Results for tin-doped crystals: change in volume per atom and distance to the site's neighbours

Listed below are 8 tin-doped crystals together with their change in volume per atom and distance to the site's neighbours. Each value is the result of an r2SCAN+D3(BJ) calculation performed in the unnamed code.

| crystal | crystal structure | defect | change in volume (%) | mean distance to neighbours (Å) |
|---|---|---|---|---|
| MoS2 | P6_3/mmc | Sn-doped, cell of 24 atoms | 3.24 | 2.970 |
| LaAlO3 | R-3c | Sn-doped, cell of 40 atoms | 3.12 | 1.999 |
| Sc5Ge3 | P6_3/mcm | Sn-doped, cell of 32 atoms | 1.36 | 3.036 |
| Al4Ga2P3N3 | P3m1 | Sn-doped, cell of 48 atoms | 1.33 | 2.418 |
| In3Te4 | R-3m | Sn-doped, cell of 28 atoms | 0.56 | 3.063 |
| InB2N3 | P3m1 | Sn-doped, cell of 48 atoms | -0.05 | 2.052 |
| YSc2InN4 | I-4m2 | Sn-doped, −0.75% biaxial strain in the (001) plane, cell of 40 atoms | -0.32 | 2.275 |
| Bi2Sb2Te5S | Cm | Sn-doped, cell of 30 atoms | -0.32 | 3.084 |

At the two ends of the range in distance to the site's neighbours are Sn-doped LaAlO3, with 1.999 Å, and Sn-doped Bi2Sb2Te5S, with 3.084 Å. The distance to the site's neighbours and the change in volume per atom do not appear to be related in any systematic way here. The mean distance to the site's neighbours is 2.248 Å for the 3 crystals that contain nitrogen and 2.830 Å for all other crystals in the table.